### Calculated elastic constant C11 and elastic constant C33 of crystals that contain nickel

The table below lists elastic constant C11 and elastic constant C33 for 13 crystals that contain nickel, all calculated with MACE-MPA-0 in MACE.

```
crystal     structure  C11 (GPa)  C33 (GPa)
CoNiCu3Pt        P3m1        290        283
Co4NiRu5       P4/mmm        199        310
CoNi2Cu2          R3m        300        322
Y2MnNiO6        P-6m2        193        211
InNiSn2         P-6m2         82         65
Fe5Co2Ni3      P4/mmm        270        220
Ni3RuSi8       P4/mmm        217        207
NiCuIr           P3m1        400        369
Ni4Te3Se        P-6m2        145        147
TiAlNiRh         P4mm        211        248
Al2CoNi          P3m1        208        293
V2Ni6Si3Ge       P3m1        264        208
Nb2NiIrSi2       R-3m        173        210
```

NiCuIr shows the highest elastic constant C11 in the table (400 GPa), while InNiSn2 shows the lowest (82 GPa). A higher elastic constant C11 goes, on the whole, with a higher elastic constant C33. Fe5Co2Ni3 runs against this tendency: its elastic constant C11 of 270 GPa is higher than that of Co4NiRu5 (199 GPa), yet its elastic constant C33, 220 GPa, is lower than the 310 GPa of Co4NiRu5. A further exception is Ni3RuSi8: its elastic constant C11 of 217 GPa is higher than the 193 GPa of Y2MnNiO6, yet its elastic constant C33 of 207 GPa is lower than that of Y2MnNiO6 (211 GPa).